## Calculated change in volume per atom, substitution energy and distance to the site's neighbours for phosphorus-doped crystals that contain sulfur

Calculated with PBE in GPAW 26.7.0, the change in volume per atom, substitution energy and distance to the site's neighbours of 13 phosphorus-doped crystals that contain sulfur are listed here.

| crystal | crystal structure | defect | change in volume (%) | substitution energy (eV) | mean distance to neighbours (Å) |
|---|---|---|---|---|---|
| NaS2 | I-42d | P-doped, cell of 24 atoms | 1.42 | 1.63 | 2.0339 |
| AlInS3 | R3c | P-doped, cell of 30 atoms | 0.48 | 2.12 | 2.5730 |
| ZnBeS2 | P3m1 | P-doped, −3% biaxial strain in the (0001) plane, cell of 36 atoms | 0.40 | 2.50 | 2.1703 |
| ZnS | wurtzite | P-doped, cell of 36 atoms | 0.12 | 2.40 | 2.3235 |
| Li2S | Immm | P-doped, +3.6% biaxial strain in the (110) plane, cell of 24 atoms | -0.05 | 3.29 | 2.5592 |
| Sr2SeS | P4/mmm | P-doped, cell of 32 atoms | -0.20 | 3.12 | 3.0727 |
| Ge2Se3S | C2 | P-doped, +2% biaxial strain in the (100) plane, cell of 36 atoms | -0.28 | 1.53 | 2.3626 |
| Zn2TeS | R3m | P-doped, cell of 28 atoms | -0.48 | 1.35 | 2.3361 |
| ZrSeS | Imma | P-doped, cell of 24 atoms | -1.23 | 2.01 | 2.5815 |
| Cu3AsS4 | Pmn2_1 | P-doped, cell of 32 atoms | -1.40 | -0.53 | 2.1271 |
| TeS3 | Im-3m | P-doped, cell of 32 atoms | -1.63 | -0.30 | 2.5009 |
| Cd6Te2SeS3 | P3m1 | P-doped, cell of 36 atoms | -2.01 | 1.14 | 2.5066 |
| MnS | rock salt | P-doped, cell of 32 atoms | -2.25 | 0.59 | 2.4639 |

Broadly, change in volume per atom rises with substitution energy. P-doped Sr2SeS and P-doped NaS2 go against this tendency. The substitution energy of P-doped Sr2SeS is 3.12 eV and that of P-doped NaS2 is 1.63 eV, but the change in volume per atom of P-doped Sr2SeS, -0.20 %, is smaller than that of P-doped NaS2, 1.42 %. Averaged over the 3 crystals that contain tellurium, the change in volume per atom is -1.37 %, against -0.30 % for the rest.

The defects are neutral, and their energies are for atoms exchanged with the pure elements.